Computed effective electron mass, volume per atom and minimum direct gap of crystals that contain cadmium

Using the unnamed code at the PBEsol level, we obtain the effective electron mass, volume per atom and minimum direct gap of 6 crystals that contain cadmium, listed in the table. Unlike the other columns, the mean atomic mass results from the formula alone.

```
crystal,structure,electron mass (mₑ),volume per atom (Å³),minimum direct gap (eV),mean atomic mass (u)
Ca5CdO6,Cm,0.42,15.880,2.428,34.07
CdHClO,P6_3mc,0.30,14.787,2.437,41.22
CdS,P6_3mc,0.11,24.701,1.030,72.23
MgCdSe2,P3m1,0.12,27.148,1.299,73.66
Ba4CdO5,I4/m,0.39,18.997,2.113,74.17
Cd5Se2S3,I-4m2,0.08,26.017,0.718,81.62
```

- Crystals with a larger minimum direct gap mostly have a larger effective electron mass as well.
- A comparison of CdHClO and Ca5CdO6 runs against this tendency. CdHClO has the larger minimum direct gap of the two (2.437 eV against 2.428 eV), while its effective electron mass (0.30 mₑ) is smaller than that of Ca5CdO6 (0.42 mₑ).
- The largest value of the effective electron mass belongs to Ca5CdO6 (0.42 mₑ) and the smallest to Cd5Se2S3 (0.08 mₑ).